We calculate the net spin moments per atom of 7 crystals of space group R-3 with PBE+U, running VASP, and collect the results in this table. Unlike the other columns, the mean atomic mass follows from the formula rather than from the calculations.

| crystal | mean atomic mass (u) | net moment per atom (μB) |
|---|---|---|
| CaMn3O7 | 28.8 | 0.818 |
| Mn7CoO12 | 31.8 | 1.500 |
| MnZnO3 | 33.7 | 0.600 |
| Ni3PdF8 | 36.2 | 0.333 |
| BaMn2As2O8 | 40.4 | 0.000 |
| BaFe2As2O8 | 40.5 | 0.615 |
| SrMn2Sb2O8 | 43.8 | 0.000 |

A higher mean atomic mass generally goes with a smaller net spin moment per atom in this table. BaFe2As2O8 and Ni3PdF8 run against this tendency: BaFe2As2O8 has the higher mean atomic mass (40.5 u against 36.2 u), yet its net spin moment per atom is larger (0.615 μB against 0.333 μB). Nearly equal mean atomic masses (40.4 u for BaMn2As2O8, 40.5 u for BaFe2As2O8) go with clearly different net spin moments per atom (0.000 μB and 0.615 μB).